These are calculated values, not measured ones: maximum gap near the Fermi level and substitution energy for 7 point defects in crystals that contain oxygen, computed with PBE using SIESTA.

```
crystal	crystal structure	defect	max. gap near the Fermi level (eV)	substitution energy (eV)
Li2TaNbO6	R3	Pt-doped, cell of 40 atoms	0.8	6.7
BaSb2O6	P-31m	Y-doped, cell of 54 atoms	2.6	0.7
ZnO	rock salt	Ga-doped, cell of 32 atoms	0.6	0.5
MgZn2O3	Cmc2_1	La-doped, cell of 24 atoms	1.4	0.2
WMoO6	P4mm	Ta-doped, −1.5% biaxial strain in the (001) plane, cell of 32 atoms	0.4	-0.6
WO3	P4/nmm	Ta-doped, cell of 32 atoms	0.8	-0.8
BaTiO3	R3m	La-doped, −1.6% biaxial strain in the (0001) plane, cell of 35 atoms	1.9	-0.9
```

For this set, knowing the maximum gap near the Fermi level tells you little about the substitution energy. Ta-doped WMoO6 sits at the low end with a maximum gap near the Fermi level of 0.4 eV, and Y-doped BaSb2O6 at the high end with 2.6 eV.

Defects are taken as neutral, and atoms removed or added are exchanged with the pure elements.